Formation energy and lattice parameter a in crystals of the ReO3 type

Below are formation energy and lattice parameter a for 7 crystals of the ReO3 type. The values come from PBEsol calculations run in VASP. The formula alone gives the mean atomic mass. It is not an output of the calculations.

\begin{tabular}{lrrr}
\hline
crystal & formation energy (eV/atom) & mean atomic mass (u) & a (Å) \\
\hline
MoSe3 & 0.1846 & 83.2 & 4.8871 \\
WS3 & -0.0256 & 70.0 & 4.6382 \\
MoS3 & -0.0226 & 48.0 & 4.6316 \\
BiH3 & 0.4445 & 53.0 & 4.1555 \\
TlH3 & 0.5053 & 51.9 & 3.8916 \\
MoO3 & -1.9471 & 36.0 & 3.7890 \\
BH3 & 0.3849 & 3.5 & 2.7986 \\
\hline
\end{tabular}

Of all entries, TlH3 shows the highest formation energy (0.5053 eV/atom) and MoO3 the lowest (-1.9471 eV/atom). Sorting by formation energy does not bring out any clear order in lattice parameter a. MoO3 -1.9471 eV/atom, MoS3 -0.0226 eV/atom, MoSe3 0.1846 eV/atom. Down the group, the formation energy rises at each step.